**Calculated maximum atomic spin moment and gap between filled and empty levels for point defects in crystals that contain gallium**

The table below lists the maximum atomic spin moment and gap between filled and empty levels of 13 point defects in crystals that contain gallium, which I calculated with PBEsol in Quantum ESPRESSO 7.5.

| crystal | crystal structure | defect | max. spin moment of an atom (μB) | gap between filled and empty levels (eV) |
|---|---|---|---|---|
| Ga5InN6 | R3 | Ga vacancy (site 2 of 3), cell of 23 atoms | 0.54 | 0.212 |
| GaF3 | R-3c | 4.17% S | 0.52 | 1.286 |
| Al2Ga2InN5 | Cm | Ga vacancy (site 2 of 2), cell of 29 atoms | 0.48 | 0.218 |
| Al2GaInO6 | Cm | N-doped, cell of 30 atoms | 0.47 | 0.459 |
| Al2Ga3N5 | Cm | Ga vacancy (site 1 of 3), cell of 29 atoms | 0.45 | 0.486 |
| GaAl3N4 | P-42m | Al vacancy (site 1 of 2), −3% biaxial strain in the (001) plane, cell of 31 atoms | 0.44 | 0.338 |
| Zn2Al3GaO8 | R-3m | Al vacancy, cell of 27 atoms | 0.43 | 0.000 |
| GaInN2 | P-4m2 | Ga vacancy, −0.5% biaxial strain in the (001) plane, cell of 31 atoms | 0.42 | 0.058 |
| MgAlGaO4 | Imma | Al vacancy, cell of 27 atoms | 0.40 | 0.000 |
| MgScGaO4 | R3m | Ag-doped, cell of 28 atoms | 0.38 | 0.120 |
| Sc2GaInO6 | R3 | Sc vacancy (site 1 of 2), cell of 39 atoms | 0.37 | 0.000 |
| AlGaO3 | R32 | 25% Zn | 0.12 | 0.000 |
| GaInO3 | R32 | Mg-doped, cell of 40 atoms | 0.06 | 0.000 |

Sorting by gap between filled and empty levels roughly sorts by maximum atomic spin moment too, since larger gaps between filled and empty levels tend to come with larger maximum atomic spin moments. One pair that does not fit is the Ga vacancy in Al2Ga3N5 (gap between filled and empty levels 0.486 eV, maximum atomic spin moment 0.45 μB) and the Ga vacancy in Ga5InN6 (gap between filled and empty levels 0.212 eV, maximum atomic spin moment 0.54 μB). The gap between filled and empty levels of the Ga vacancy in Al2Ga3N5 is larger, and still its maximum atomic spin moment is smaller. I see the same break in the pattern for Ag-doped MgScGaO4 compared with the Al vacancy in Zn2Al3GaO8. Ag-doped MgScGaO4 has a larger gap between filled and empty levels, 0.120 eV to 0.000 eV, while its maximum atomic spin moment (0.38 μB) is smaller than that of the Al vacancy in Zn2Al3GaO8 (0.43 μB). Among the entries, 7 crystals contain oxygen. Their mean gap between filled and empty levels is 0.083 eV, while the others average 0.433 eV.